### Calculated effective electron mass and band gap for crystals that contain oxygen

With MGGAC in VASP, we calculate the effective electron mass and band gap of 10 crystals that contain oxygen and list them below. The calculations start from crystal structures that HSE06 has already relaxed. The mean atomic mass does not come from the calculations. It follows from the formula.

| crystal | structure | electron mass (mₑ) | band gap (eV) | mean atomic mass (u) |
|---|---|---|---|---|
| LaYSi2O7 | C2/c | 0.616 | 5.5 | 36.0 |
| YTaO4 | P2/c | 1.781 | 4.8 | 55.6 |
| Sc2GeSnO7 | Cm | 0.509 | 4.7 | 35.7 |
| SrCaO2 | P-3m1 | 0.773 | 3.7 | 39.9 |
| LaCuO2 | R-3m | 0.730 | 2.7 | 58.6 |
| Na2BiSbO4 | C2 | 0.418 | 2.0 | 55.1 |
| MgVO2 | C2/m | 1.218 | 1.9 | 26.8 |
| Cd4SiGeO8 | P2/m | 0.222 | 1.7 | 48.5 |
| SrGe2PbO6 | R-3m | 0.200 | 0.8 | 53.6 |
| SrGe2PbO6 | Fm-3m | 0.201 | 0.6 | 53.6 |

- We find the largest effective electron mass for YTaO4, at 1.781 mₑ, and the smallest effective electron mass for SrGe2PbO6 (R-3m), at 0.200 mₑ.
- Crystals with a larger band gap mostly have a larger effective electron mass as well.
- Compare Sc2GeSnO7 and MgVO2. The band gap of Sc2GeSnO7 is larger, 4.7 eV against 1.9 eV, but its effective electron mass is smaller: 0.509 mₑ against 1.218 mₑ.